For 16 crystals that contain mercury, we compute the maximum zone-centre phonon frequency without LO shift, minimum optical phonon frequency and formation energy with PBEsol, using VASP, and collect the results in the table below.

| crystal | structure | max. phonon at Γ, no LO shift (cm⁻¹) | min. optical phonon at Γ (cm⁻¹) | formation energy (eV/atom) |
|---|---|---|---|---|
| NaLiHgTe2 | P-4m2 | 272.26 | 31 | −0.51 |
| GaHgSbTe | R3m | 206.69 | 27 | −0.13 |
| KHgCl3 | cubic perovskite | 240.02 | −47 | −1.14 |
| Hg2IF | I4mm | 392.30 | −39 | −0.71 |
| GaHgTe2 | R-3m | 145.87 | 61 | −0.17 |
| HgSiCS | P3m1 | 646.95 | 41 | 0.21 |
| Cs4HgP2 | R-3m | 320.64 | 32 | −0.38 |
| Zn2HgTe3 | P3m1 | 184.48 | 24 | −0.29 |
| ZnHg2Te2S | P3m1 | 291.79 | 18 | −0.25 |
| ZnHgSe2 | R-3m | 151.61 | −41 | −0.24 |
| MgHgTeSe | P3m1 | 280.07 | 26 | −0.53 |
| ZnHg2Te2Se | Imm2 | 181.21 | 18 | −0.25 |
| MgHgS2 | P-4m2 | 346.93 | 53 | −0.79 |
| HgAl2Se4 | I-4 | 372.50 | 50 | −0.67 |
| Hg2SeS | Cm | 258.49 | 20 | −0.18 |
| LaHg2 | P6/mmm | 120.63 | 47 | −0.59 |

At 646.95 cm⁻¹, the maximum zone-centre phonon frequency without LO shift of HgSiCS is the highest maximum zone-centre phonon frequency without LO shift in the table. The lowest maximum zone-centre phonon frequency without LO shift belongs to LaHg2, with 120.63 cm⁻¹. For this set of crystals, knowing the maximum zone-centre phonon frequency without LO shift tells us little about the formation energy. Averaged over the 4 crystals that contain sulfur, the maximum zone-centre phonon frequency without LO shift is 386.04 cm⁻¹. For the remaining crystals, the mean is 239.02 cm⁻¹. A minus sign in front of a phonon frequency in this table marks an imaginary frequency, and this means the structure is not stable in this form.